Data on volume per atom, minimum direct gap and density for crystals that contain carbon

Calculations with PBEsol in GPAW give the volume per atom, minimum direct gap and density of 14 crystals that contain carbon, collected in the table.

\begin{tabular}{lrrrr}
\hline
crystal & structure & volume per atom (Å³) & minimum direct gap (eV) & density (g/cm³) \\
\hline
Si8GeSnC10 & Pm & 11.070 & 1.03 & 4.0 \\
Mg2C & antifluorite & 13.284 & 1.49 & 2.5 \\
HfSi7C8 & P3m1 & 11.020 & 1.23 & 4.4 \\
Si4GeC5 & I-4 & 10.694 & 1.97 & 3.8 \\
Sn2CN4 & Aea2 & 18.818 & 1.84 & 3.9 \\
Rb2PdC2 & P-3m1 & 25.732 & 1.50 & 3.9 \\
Si5SnC6 & C2 & 11.173 & 1.43 & 4.1 \\
GeC & zinc blende & 12.001 & 3.37 & 5.9 \\
Na2Zn2TeC & Pmm2 & 20.797 & 0.39 & 4.2 \\
SiC3 & Imm2 & 8.069 & 1.02 & 3.3 \\
Hf2Si3C5 & P3m1 & 12.514 & 1.23 & 6.7 \\
VInC2 & R3m & 13.626 & 1.19 & 5.8 \\
Ba2Li2CS & P-6m2 & 21.389 & 0.57 & 4.3 \\
Si3GeC2 & C222\_1 & 13.316 & 0.23 & 3.8 \\
\hline
\end{tabular}

The largest minimum direct gap belongs to GeC (3.37 eV), the smallest to Si3GeC2 (0.23 eV). The data give no clear link between the minimum direct gap and the volume per atom. Mg2C and Rb2PdC2 have nearly the same minimum direct gap (1.49 eV and 1.50 eV) but clearly different volumes per atom (13.284 Å³ and 25.732 Å³).